Results on density and volume per atom for crystals of space group Pa-3

Calculations with WC in SIESTA have now been completed for 15 crystals of space group Pa-3, and the table presents the resulting density and volume per atom. The column for mean atomic mass requires no calculation, since it is determined by the formula.

| crystal | density (g/cm³) | mean atomic mass (u) | volume per atom (Å³) |
|---|---|---|---|
| MgO2 | 3.239 | 19 | 9.621 |
| FeS2 | 5.199 | 40 | 12.771 |
| PtN2 | 13.220 | 74 | 9.341 |
| MgH2 | 1.592 | 9 | 9.153 |
| AlSb | 4.593 | 74 | 26.888 |
| PtBi2 | 13.076 | 204 | 25.950 |
| CdSe2 | 6.172 | 90 | 24.247 |
| PdAs2 | 7.742 | 85 | 18.322 |
| RuTe2 | 8.803 | 119 | 22.400 |
| OsS2 | 9.485 | 85 | 14.843 |
| PtSb2 | 10.529 | 146 | 23.057 |
| ZnSe2 | 5.944 | 74 | 20.796 |
| PtAs2 | 10.492 | 115 | 18.196 |
| HgSe2 | 7.946 | 120 | 24.975 |
| PbO2 | 9.840 | 80 | 13.456 |

On the whole, mean atomic mass and volume per atom move in the same direction across the table, although individual crystals depart from this. PtAs2 and AlSb form an exception: the higher mean atomic mass belongs to PtAs2 (115 u, compared with 74 u), whereas its volume per atom (18.196 Å³) is smaller than that of AlSb (26.888 Å³). The values of volume per atom are bounded by those of AlSb and MgH2, at 26.888 Å³ and 9.153 Å³ respectively.